The table lists the change in volume per atom and distance to the site's neighbours of 12 point defects in crystals that contain nitrogen. All values were calculated with GFN1-xTB in tblite 0.8.0.

```
crystal,crystal structure,defect,change in volume (%),mean distance to neighbours (Å)
Ti8CN3,P-4m2,"S-doped, cell of 24 atoms",4.546,2.319
Si2GeN4,Imma,"Bi-doped, cell of 28 atoms",4.239,2.245
Ti5C2N3,C2/m,16.7% B,1.831,2.154
TiN,rock salt,25% O,1.806,2.105
Ti6CN5,C2/m,10% O,0.596,2.151
HfTi7N8,C2/m,6.25% O,0.327,2.148
V2N,P-31m,"O-doped, cell of 27 atoms",0.135,2.025
ZrTi4N5,I4/m,"C-doped, cell of 30 atoms",0.763,2.108
Si5GeN8,Pm,"O-doped, cell of 28 atoms",1.648,1.795
GaN,wurtzite,"Sb-doped, +0.75% biaxial strain in the (0001) plane, cell of 36 atoms",1.193,2.250
HfTi4N5,R-3m,5% S,3.826,2.356
Ti6C5N,C2/m,"As-doped, cell of 36 atoms",2.645,2.375
```

When the crystals are compared, a larger distance to the site's neighbours is usually matched by a larger change in volume per atom. One exception is HfTi7N8 with 6.25% O compared with O-doped Si5GeN8: HfTi7N8 with 6.25% O has the larger distance to the site's neighbours of the two (2.148 Å against 1.795 Å), yet its change in volume per atom is smaller (0.327 % against 1.648 %).

Compare Bi-doped Si2GeN4 and Sb-doped GaN. Their distance to the site's neighbours is close (2.245 Å, 2.250 Å). Their change in volume per atom clearly differs (4.239 %, 1.193 %). At the top of the range in change in volume per atom stands S-doped Ti8CN3, with 4.546 %. At the bottom stands O-doped V2N, with 0.135 %.